Each row holds one of 10 films that contain calcium, together with its minimum direct gap and ionisation energy. The values come from r2SCAN calculations run in VASP.

\begin{tabular}{lrrrr}
\hline
crystal & crystal structure & film & minimum direct gap (eV) & ionisation energy (eV) \\
\hline
Ca2BrN(11-20) & R-3m & 5.5 Å & 1.0 & 2.9 \\
CaZn2Sb2(10-11) & P-3m1 & 10.2 Å & 1.0 & 4.1 \\
CaCd2P2(11-20) & P-3m1 & 8.5 Å & 1.1 & 4.5 \\
Ca4P2O(100) & I4/mmm & 9.0 Å & 1.1 & 3.0 \\
SrCaTe2(001) & – & 13 Å, Ca at the surface & 2.3 & 5.1 \\
Ca2TeSe(11-20) & R3m & 7.1 Å & 2.7 & 5.1 \\
SrCaTi2O6(100) & I-42m & 10.8 Å & 3.0 & 6.5 \\
Ca3H2I4(100) & I4/mmm & 8.9 Å & 3.8 & 6.6 \\
CaMoO4(001) & I4\_1/a & 5.7 Å & 4.0 & 7.7 \\
CaCl2(111) & fluorite & 15.3 Å & 5.6 & 7.7 \\
\hline
\end{tabular}

As a tendency, minimum direct gap and ionisation energy rise together. Entries with a larger minimum direct gap generally show a higher ionisation energy. For Ca4P2O(100) and CaZn2Sb2(10-11) the tendency is reversed: minimum direct gap 1.1 eV against 1.0 eV, ionisation energy 3.0 eV against 4.1 eV, so Ca4P2O(100) has the larger minimum direct gap but the lower ionisation energy.